**Crystals of space group Imm2 that contain sulfur, computed volume per atom, effective electron mass, band gap and formation energy**

11 crystals of space group Imm2 that contain sulfur are listed below with their volume per atom, effective electron mass, band gap and formation energy. All values were calculated with PBEsol in VASP. Whether each crystal can actually be made is not settled by these calculations. Some are known only on paper.

| crystal | volume per atom (Å³) | electron mass (mₑ) | band gap (eV) | formation energy (eV/atom) |
|---|---|---|---|---|
| Mg2HgSeS2 | 24.538 | 0.178 | 1.28 | -0.96 |
| Cd5TeSeS3 | 27.196 | 0.069 | 0.44 | -0.54 |
| MgZn4Se4S | 22.443 | 0.122 | 1.47 | -0.80 |
| Zn3Hg2SeS4 | 22.174 | 0.071 | 0.46 | -0.52 |
| In2Se2S | 27.671 | 0.114 | 0.67 | -0.49 |
| Mg2CdSe2S | 25.598 | 0.177 | 1.96 | -1.04 |
| MgHg2S3 | 24.425 | 0.085 | 0.54 | -0.58 |
| MgCd2S3 | 23.994 | 0.176 | 1.68 | -0.88 |
| Zn2BeSeS2 | 18.370 | 0.196 | 2.55 | -0.83 |
| Mg5ZnHg2Se4S4 | 24.483 | 0.140 | 1.26 | -0.94 |
| MgZn2S3 | 20.316 | 0.196 | 2.43 | -1.00 |

- In most cases, the band gap is larger where the effective electron mass is larger.
- One case against the trend: for Mg2HgSeS2 the effective electron mass is 0.178 mₑ and the band gap is 1.28 eV, for MgCd2S3 the effective electron mass is 0.176 mₑ and the band gap is 1.68 eV. The larger effective electron mass here comes with the smaller band gap.
- Along MgZn2S3 0.196 mₑ, MgCd2S3 0.176 mₑ, MgHg2S3 0.085 mₑ, one element moves down its group and the effective electron mass drops each time.